Calculations with MS2, run in GPAW, provide the lattice parameter a, density and minimum direct gap of the 9 crystals of space group P3m1 in the table below. Unlike the other columns, the mean atomic mass comes from the formula alone, not from the calculations.

| crystal | mean atomic mass (u) | a (Å) | density (g/cm³) | minimum direct gap (eV) |
|---|---|---|---|---|
| Al2AsP | 40.0 | 3.94 | 3.06 | 2.5 |
| MgZnSeS | 50.2 | 4.00 | 3.66 | 2.2 |
| Al2GaAs3 | 58.1 | 4.02 | 4.20 | 1.6 |
| Ga2AsP | 61.3 | 3.94 | 4.67 | 1.3 |
| Al2InSb2As | 81.2 | 4.34 | 4.68 | 0.7 |
| InAlSb2 | 96.3 | 4.46 | 5.05 | 0.8 |
| In2AsP | 83.9 | 4.23 | 5.19 | 0.5 |
| ScInN2 | 46.9 | 3.55 | 5.23 | 1.4 |
| GaInN2 | 53.1 | 3.38 | 6.48 | 0.3 |

The minimum direct gap ranges from 0.3 eV for GaInN2 to 2.5 eV for Al2AsP. As a rule, the density is lower where the minimum direct gap is larger. The tendency does not hold for ScInN2 and Al2InSb2As. Although ScInN2 has a larger minimum direct gap (1.4 eV against 0.7 eV), its density is higher than that of Al2InSb2As (5.23 g/cm³ against 4.68 g/cm³). In the series Al2AsP 2.5 eV, Ga2AsP 1.3 eV, In2AsP 0.5 eV, only one element changes, moving down its group, and the minimum direct gap decreases at every step.